### Computed outward shift of the neighbours and maximum shift of a host atom of titanium vacancies

Below are the outward shift of the neighbours and maximum shift of a host atom of 10 titanium vacancies. Every value was computed with PBE+D3(BJ) using GPAW 26.7.0.

```
crystal	crystal structure	defect	mean outward shift of neighbours (Å)	max. shift of a host atom (Å)
ZrHfTi2S8	P3m1	Ti vacancy (site 2 of 2), cell of 35 atoms	-0.19	0.86
TiSnSe4	P2/m	Ti vacancy, cell of 23 atoms	-0.15	0.68
Ti2SeS3	P3m1	Ti vacancy (next to 6 S), cell of 23 atoms	-0.38	0.45
TiSnTeS3	P3m1	Ti vacancy, cell of 23 atoms	-0.05	0.34
TiSn2Se2S4	P-3m1	Ti vacancy, cell of 35 atoms	0.04	0.12
ZrTiSe2S2	P-3m1	Ti vacancy, cell of 23 atoms	0.05	0.10
ZrTiS4	P-3m1	Ti vacancy, cell of 23 atoms	-0.02	0.10
TiVS4	P-3m1	Ti vacancy, −2.4% biaxial strain in the (0001) plane, cell of 23 atoms	-0.05	0.06
TiMoSe4	P-6m2	Ti vacancy, cell of 23 atoms	-0.01	0.05
TiSe2	CdI2 type	Ti vacancy, cell of 26 atoms	0.00	0.04
```

Crystals with a larger outward shift of the neighbours mostly show a smaller maximum shift of a host atom, with some exceptions. One exception is the Ti vacancy in TiSn2Se2S4 against the Ti vacancy in TiVS4: the Ti vacancy in TiSn2Se2S4 has the larger outward shift of the neighbours (0.04 Å against -0.05 Å), yet its maximum shift of a host atom is larger, at 0.12 Å compared with 0.06 Å. The Ti vacancy in ZrTiSe2S2 and the Ti vacancy in TiMoSe4 go against the tendency as well. With 0.05 Å, the Ti vacancy in ZrTiSe2S2 has the larger outward shift of the neighbours (the figure for the Ti vacancy in TiMoSe4 is -0.01 Å), but at 0.10 Å its maximum shift of a host atom is larger than that of the Ti vacancy in TiMoSe4, 0.05 Å. The Ti vacancy in ZrTiSe2S2 has the largest outward shift of the neighbours in the table, at 0.05 Å, while the Ti vacancy in Ti2SeS3 has the smallest outward shift of the neighbours, at -0.38 Å.